**The shear modulus, density of states near the Fermi level and band gap of crystals that contain oxygen as calculated**

This table holds calculated shear modulus, density of states near the Fermi level and band gap for 8 crystals that contain oxygen. I ran the calculations in VASP at the r2SCAN level. No calculation was needed for the mean atomic mass, since the formula fixes it.

| crystal | shear modulus (GPa) | DOS within 0.2 eV of the Fermi level (states/eV per atom) | band gap (eV) | mean atomic mass (u) |
|---|---|---|---|---|
| TlBiO3 (cubic perovskite) | 63.88 | 0.398 | 0.0 | 92.3 |
| BiO2 (I4_1/amd) | 18.24 | 0.240 | 0.0 | 80.3 |
| BaSbPO2 (P4/mmm) | 58.78 | 0.449 | 0.0 | 64.4 |
| OsO3 (ReO3 type) | 124.13 | 0.382 | 0.0 | 59.6 |
| ReO3 (ReO3 type) | 131.79 | 0.213 | 0.0 | 58.6 |
| BaRuO3 (cubic perovskite) | 94.54 | 0.256 | 0.0 | 57.3 |
| NbO (Pm-3m) | 159.26 | 0.333 | 0.0 | 54.5 |
| BaFeO3 (cubic perovskite) | 96.74 | 0.131 | 0.0 | 48.2 |

Where the shear modulus is higher, the mean atomic mass tends to be lower. The tendency does not hold for OsO3 and BaRuO3. The shear modulus of OsO3 is higher (124.13 GPa against 94.54 GPa), but its mean atomic mass (59.6 u) is higher than that of BaRuO3 (57.3 u). The tendency likewise fails for ReO3 and BaFeO3. With 131.79 GPa, ReO3 has the higher shear modulus of the two (BaFeO3: 96.74 GPa), and still its mean atomic mass of 58.6 u is higher than the 48.2 u of BaFeO3. Of the crystals listed, NbO has the highest shear modulus (159.26 GPa) and BiO2 the lowest shear modulus (18.24 GPa).